Calculated net spin moment per atom and density for crystals that contain manganese

Calculations with PBEsol in the unnamed code gave the net spin moment per atom and density of 18 crystals that contain manganese, which are collected in the table. The mean atomic mass in the table is not a result of the calculations. It follows directly from the chemical formula.

```
crystal,net moment per atom (μB),mean atomic mass (u),density (g/cm³)
SrMnF6 (Fm-3m),0.375,32,2.886
MgMnC2O6 (R-3),0.500,20,3.417
Li2MnO2 (Immm),0.600,20,3.490
Mn3OF5 (P-1),1.556,31,4.205
Mn2ZnS3 (Immm),1.424,45,4.849
TiVMnFeO6 (R3),0.800,31,5.077
MnCrB2 (I-4m2),0.368,32,6.611
MnPbO2 (Cmcm),0.756,74,7.099
YNb3Mn3Ge6 (P6mm),0.451,74,7.688
MnFe2Si (Heusler),0.750,49,7.691
MnCo2 (cubic Laves),2.218,58,8.226
EuMnCoAs2 (I-4m2),1.374,83,8.492
MnFeRhSi (F-43m),1.000,60,8.541
MnFe5 (C2/m),1.891,56,8.586
MnCo2Ge (Heusler),1.250,61,9.023
MnCo2Sb (Heusler),1.484,74,9.383
Mn2CoPt (P4/mmm),0.687,91,12.985
MnW (P4/mmm),0.000,119,15.133
```

- The net spin moment per atom ranges from 0.000 μB for MnW to 2.218 μB for MnCo2.
- A plot of the net spin moment per atom against the density for these crystals would show no clear trend.
- MnFeRhSi and MnFe5 have nearly the same density (8.541 g/cm³ and 8.586 g/cm³) but clearly different values of net spin moment per atom (1.000 μB and 1.891 μB).

These results say nothing about whether every crystal listed can be synthesised. Several exist only on paper.